Crystals of space group P4/mbm that contain germanium and their density and lattice parameter a

The table holds calculated density and lattice parameter a. It covers 7 crystals of space group P4/mbm that contain germanium. The calculations used MACE-MPA-0 in MACE. Mean atomic mass comes from the chemical formula alone, not from the calculations.

```
crystal,density (g/cm³),a (Å),mean atomic mass (u)
FeGePb,9.81,6.390,112
Zn3Ge2,6.33,6.708,68
Hf3Ge2,12.10,7.119,136
Ga3Ge2,5.98,7.181,71
Gd2MgGe2,6.92,7.318,97
Al3Ge2,4.21,7.632,45
CsGeI3,4.45,8.520,117
```

The lattice parameter a is largest for CsGeI3, 8.520 Å, and smallest for FeGePb, 6.390 Å. There is a negative tendency. Where the density is higher, the lattice parameter a is mostly smaller. Not every pair fits. For Hf3Ge2 the density is 12.10 g/cm³ and the lattice parameter a is 7.119 Å. For FeGePb they are 9.81 g/cm³ and 6.390 Å. The lattice parameter a of Hf3Ge2 is larger, although its density is higher.